Below are calculated values of defect formation energy, outward shift of the neighbours, density of states near the Fermi level and maximum shift of a host atom for 8 point defects in crystals that contain iron. All calculations used PBEsol in VASP.

```
crystal,crystal structure,defect,defect formation energy (eV),mean outward shift of neighbours (Å),DOS within 0.4 eV of the Fermi level (states/eV per atom),max. shift of a host atom (Å)
CeFeSi,P4/nmm,"Ce-on-Fe antisite, cell of 24 atoms",3.37,0.4,2.207,0.36
Zr3Fe4Sb2,P-62m,"Zr-on-Fe antisite (9-fold site), cell of 27 atoms",1.93,0.2,0.895,0.31
CaTaFe4,F-43m,"Ta vacancy, cell of 23 atoms",1.65,0.0,1.019,0.49
TiFe2Sn,Heusler,"Sn-on-Ti antisite, cell of 32 atoms",2.33,0.0,0.524,0.04
FeNi3,Cu3Au type,"Fe-on-Ni antisite, cell of 32 atoms",0.53,0.0,0.861,0.01
Al3FeCo2Ni2,I4mm,"Co-on-Al antisite (site 1 of 3), cell of 32 atoms",1.53,0.0,0.704,0.08
ZrFe2,cubic Laves,"Fe-on-Zr antisite, cell of 24 atoms",0.20,0.0,0.983,0.13
Hf6Ga2Fe,P-62m,"Fe-on-Hf antisite (13-fold site), cell of 27 atoms",1.38,0.0,0.974,0.12
```

As a rule, the density of states near the Fermi level is higher for the crystals whose maximum shift of a host atom is larger. The tendency does not hold for the Zr-on-Fe antisite in Zr3Fe4Sb2 and the Fe-on-Zr antisite in ZrFe2. Although the Zr-on-Fe antisite in Zr3Fe4Sb2 has the larger maximum shift of a host atom, 0.31 Å against 0.13 Å, its density of states near the Fermi level of 0.895 states/eV per atom is lower than the 0.983 states/eV per atom of the Fe-on-Zr antisite in ZrFe2. The extremes of maximum shift of a host atom are 0.49 Å for the Ta vacancy in CaTaFe4 and 0.01 Å for the Fe-on-Ni antisite in FeNi3.